Crystals that contain oxygen: elastic constant C33 and shear modulus

Shown below are 15 crystals that contain oxygen with their elastic constant C33 and shear modulus. All values were calculated with PBEsol using the unnamed plane-wave code.

<table>
<tr><th>crystal</th><th>structure</th><th>C33 (GPa)</th><th>shear modulus (GPa)</th></tr>
<tr><td>ScTaO4</td><td>I-4m2</td><td>190</td><td>55.6</td></tr>
<tr><td>CsAuO</td><td>I4/mmm</td><td>50</td><td>9.9</td></tr>
<tr><td>SrCaSn2O6</td><td>P4/mmm</td><td>316</td><td>88.8</td></tr>
<tr><td>HfTi2N2O</td><td>I4mm</td><td>485</td><td>132.8</td></tr>
<tr><td>CaZnO2</td><td>P3m1</td><td>129</td><td>23.3</td></tr>
<tr><td>ScBiO4</td><td>I-4</td><td>16</td><td>4.8</td></tr>
<tr><td>Ba2YNbO6</td><td>P4/mmm</td><td>279</td><td>78.0</td></tr>
<tr><td>SiGePb6O2</td><td>P4/mmm</td><td>113</td><td>22.2</td></tr>
<tr><td>HfTiO4</td><td>P6_3</td><td>114</td><td>15.6</td></tr>
<tr><td>SnSb2O6</td><td>R3</td><td>138</td><td>19.2</td></tr>
<tr><td>HfO2</td><td>P4_2/nmc</td><td>322</td><td>69.6</td></tr>
<tr><td>LiOsO3</td><td>R-3c</td><td>230</td><td>89.5</td></tr>
<tr><td>Cd2GeSnO6</td><td>R3</td><td>198</td><td>80.4</td></tr>
<tr><td>KSbO2</td><td>R-3m</td><td>118</td><td>38.7</td></tr>
<tr><td>Ba2ScSbO6</td><td>P4/mmm</td><td>253</td><td>94.3</td></tr>
</table>

Among these crystals, the elastic constant C33 is highest for HfTi2N2O and lowest for ScBiO4, at 485 GPa and 16 GPa respectively. The elastic constant C33 generally follows the shear modulus. A higher shear modulus usually comes with a higher elastic constant C33, though not in every case. LiOsO3 and HfO2 go against this tendency. The shear modulus of LiOsO3 is higher (89.5 GPa against 69.6 GPa), while its elastic constant C33 is lower: 230 GPa against 322 GPa. The same holds for KSbO2 and SnSb2O6: although KSbO2 has a higher shear modulus, 38.7 GPa compared with 19.2 GPa, its elastic constant C33 (118 GPa) is lower than that of SnSb2O6 (138 GPa). Taking the 3 crystals that contain hafnium as a group, their mean elastic constant C33 is 307 GPa. The remaining crystals average 169 GPa. These calculations say nothing about whether each crystal can be made, and some of the crystals exist only on paper.